The 19 crystals of space group I4/mmm considered here were each calculated with MACE-MPA-0, using MACE 0.3.16, and their density, formation energy and mean nearest-neighbour distance are collected in the table.

| crystal | density (g/cm³) | formation energy (eV/atom) | mean nearest-neighbour distance (Å) |
|---|---|---|---|
| Ba3Zr2O7 | 5.85 | -3.273 | 2.2919 |
| Ce2TeO2 | 6.95 | -2.947 | 2.5789 |
| Y2BiO2 | 6.77 | -2.768 | 2.5051 |
| Hf2TiCN2 | 10.95 | -1.569 | 2.1974 |
| Zr2AlN3 | 6.12 | -1.392 | 2.1231 |
| ZrTi2C3 | 5.44 | -0.795 | 2.1505 |
| LaNi2Ge2 | 7.60 | -0.696 | 2.5640 |
| DyMn2Si2 | 6.93 | -0.670 | 2.4972 |
| CaNi2As2 | 6.15 | -0.669 | 2.5180 |
| NbP2 | 6.00 | -0.581 | 2.6640 |
| Pb4TeSe2S | 7.69 | -0.508 | 3.0651 |
| HfSi2N3 | 7.27 | -0.424 | 1.9542 |
| YAg2 | 7.74 | -0.338 | 3.0518 |
| AlAu2 | 13.76 | -0.312 | 2.7695 |
| Ta3NbRu4 | 13.34 | -0.300 | 2.7266 |
| Pt2W | 19.92 | -0.213 | 2.7508 |
| FeNi2 | 8.49 | -0.053 | 2.5026 |
| InPb2 | 9.67 | 0.023 | 3.3763 |
| Co2Ir | 13.93 | 0.068 | 2.5324 |

On the whole, a higher density is accompanied by a higher formation energy. Hf2TiCN2 and NbP2 go against this tendency. Hf2TiCN2 has the higher density of the two (10.95 g/cm³ against 6.00 g/cm³). Yet its formation energy is lower: -1.569 eV/atom against -0.581 eV/atom. Ce2TeO2 and ZrTi2C3 likewise do not follow the tendency. Ce2TeO2 shows the higher density, 6.95 g/cm³ compared with 5.44 g/cm³ for ZrTi2C3, but its formation energy, -2.947 eV/atom, is lower than the -0.795 eV/atom of ZrTi2C3.